## Crystals of three elements: calculated minimum direct gap and effective hole mass

For 14 crystals of three elements, the table gives the minimum direct gap and effective hole mass. These values come from calculations with GLLB-SC, carried out in GPAW 26.7.0. The geometry of each crystal comes from an earlier relaxation with PBEsol. Unlike the other columns, the mean atomic mass needs no calculation beyond the chemical formula.

| crystal | structure | mean atomic mass (u) | minimum direct gap (eV) | hole mass (mₑ) |
|---|---|---|---|---|
| Mg3AsH3 | Pm-3m | 21.55 | 4.776 | 0.756 |
| NaCoO2 | R-3m | 28.48 | 2.585 | 3.775 |
| Zr3Si3N8 | R-3m | 33.57 | 3.136 | 0.725 |
| InBO3 | R-3c | 34.73 | 5.742 | 1.658 |
| HfTi3O8 | Immm | 37.51 | 4.182 | 2.441 |
| ScCuS2 | P3m1 | 43.16 | 2.872 | 0.556 |
| HfSiO4 | I4_1/amd | 45.10 | 8.987 | 2.509 |
| TiCdN2 | R-3m | 47.07 | 2.363 | 0.406 |
| GaIn2N3 | P-3m1 | 56.90 | 1.236 | 0.676 |
| CaCd2P2 | P-3m1 | 65.37 | 1.920 | 0.240 |
| CdPbS2 | P-4m2 | 95.93 | 2.535 | 0.862 |
| MgPbSe2 | R-3m | 97.36 | 1.811 | 0.310 |
| BaTeSe | Fmmm | 114.63 | 1.731 | 0.475 |
| HfPtGe | half-Heusler | 148.73 | 1.734 | 0.310 |

The largest effective hole mass in the table belongs to NaCoO2, at 3.775 mₑ, and the smallest to CaCd2P2, at 0.240 mₑ. As a rule, though not a strict one, the crystals with a larger minimum direct gap are also those with a larger effective hole mass. The tendency does not always hold. For Mg3AsH3 the minimum direct gap is 4.776 eV, for NaCoO2 it is 2.585 eV. The effective hole mass of Mg3AsH3 is 0.756 mₑ, which is smaller than the 3.775 mₑ of NaCoO2. Among the crystals, 4 contain oxygen. Their mean effective hole mass is 2.596 mₑ, whereas that of the others is 0.532 mₑ.